This table contains 8 crystals of four elements together with their volume per atom, band gap and density. None of the values were taken from elsewhere, since I calculated all of them with PBEsol in the unnamed code.

| crystal | structure | volume per atom (Å³) | band gap (eV) | density (g/cm³) |
|---|---|---|---|---|
| La4AgAu3Sb8 | P-42m | 25.3 | 0.00 | 9.1 |
| CuBiSeO | P4/nmm | 16.9 | 0.31 | 9.0 |
| MgPb2TeO6 | Fm-3m | 12.7 | 2.55 | 8.7 |
| Ti4Hg3PbO12 | Im-3 | 11.4 | 1.65 | 8.7 |
| BaZnSbF | P4/nmm | 23.2 | 0.00 | 6.1 |
| Ga2In2As3P | Cmm2 | 24.6 | 0.05 | 5.3 |
| BaMgSbF | P4/nmm | 25.2 | 1.16 | 5.0 |
| BH8C2N | P-1 | 8.6 | 5.15 | 0.9 |

There is a rough trend in the table. The crystals with a larger volume per atom usually have a smaller band gap. I noticed at least one case that does not fit. With 25.2 Å³, the volume per atom of BaMgSbF is larger than the 23.2 Å³ of BaZnSbF, but the band gap of BaMgSbF is larger, at 1.16 eV against 0.00 eV. The 3 crystals that contain antimony have a mean band gap of 0.39 eV, while the others have a mean of 1.94 eV.